## Calculated volume per atom, formation energy and density of states near the Fermi level for crystals that contain antimony

r2SCAN calculations with the unnamed code were performed for 19 crystals that contain antimony, and the resulting volume per atom, formation energy and density of states near the Fermi level are given in the table.

```
crystal,structure,volume per atom (Å³),formation energy (eV/atom),DOS within 0.2 eV of the Fermi level (states/eV per atom)
Ga3SbAsP,P3m1,23.855,-0.344,0.02
Ga2In2Sb3As,R3m,30.488,-0.219,0.05
TaSiSb,P4/nmm,18.193,-0.316,0.20
Zr2TaSbN4,P-6m2,13.243,-0.964,0.27
AlSbAsP,R3m,26.847,-0.130,0.35
AlSb,I-4m2,23.255,0.107,0.36
InAu3Sb2,I4/mmm,23.135,-0.097,0.39
AuBi2Sb2,Aea2,28.828,0.129,0.41
Hf2AgSb3,P-4m2,22.794,-0.379,0.41
SrPtSb,P-6m2,26.984,-1.085,0.47
Ni3Cu3Sb2,P-4m2,13.357,0.024,0.48
LaAl2Sb2,P-3m1,27.196,-0.401,0.59
In2Ni3Sb,P6/mmm,17.036,-0.167,0.66
InCo4Sn2Sb,I4/mmm,17.018,0.547,0.67
V3Sb2,R-3m,17.773,-0.209,0.80
Sc2Sb,P4/nmm,23.165,-0.914,0.85
InSbTe4,Cmmm,35.810,0.071,0.86
ThSb,CsCl type,28.852,-0.922,0.92
NaSb,rock salt,30.181,0.202,1.09
```

Within this table, the density of states near the Fermi level shows no systematic dependence on the volume per atom. Although the volumes per atom of Hf2AgSb3 and Sc2Sb are almost equal, at 22.794 Å³ and 23.165 Å³, their densities of states near the Fermi level differ markedly, at 0.41 states/eV per atom and 0.85 states/eV per atom. The densities of states near the Fermi level range from 0.02 states/eV per atom for Ga3SbAsP to 1.09 states/eV per atom for NaSb.